**Calculated densities of states near the Fermi level across crystals of space group F222**

We computed densities of states near the Fermi level with LDA in VASP 6.6.1 for 8 crystals of space group F222, and the table gives the results. Before these calculations, the crystal structures were relaxed with a different method, PBE. The mean atomic mass column is not a result of the calculations but follows from the formula.

| crystal | mean atomic mass (u) | DOS within 0.2 eV of the Fermi level (states/eV per atom) |
|---|---|---|
| TiNbSi4 | 42.2 | 0.27 |
| TiVSi4 | 35.2 | 0.34 |
| HfTiSi4 | 56.4 | 0.35 |
| ScTaGe4 | 86.1 | 0.36 |
| TiMoSi2Ge2 | 57.5 | 0.49 |
| TiAl4W | 56.6 | 1.08 |
| TiNbAl4 | 41.5 | 1.13 |
| TiAl4Mo | 42.0 | 1.15 |

Of all entries, TiAl4Mo has the highest density of states near the Fermi level, at 1.15 states/eV per atom, and TiNbSi4 the lowest, at 0.27 states/eV per atom. For these crystals, the mean atomic mass does not follow the density of states near the Fermi level in any consistent way. The 3 crystals that contain aluminium have a mean density of states near the Fermi level of 1.12 states/eV per atom, and the others one of 0.36 states/eV per atom.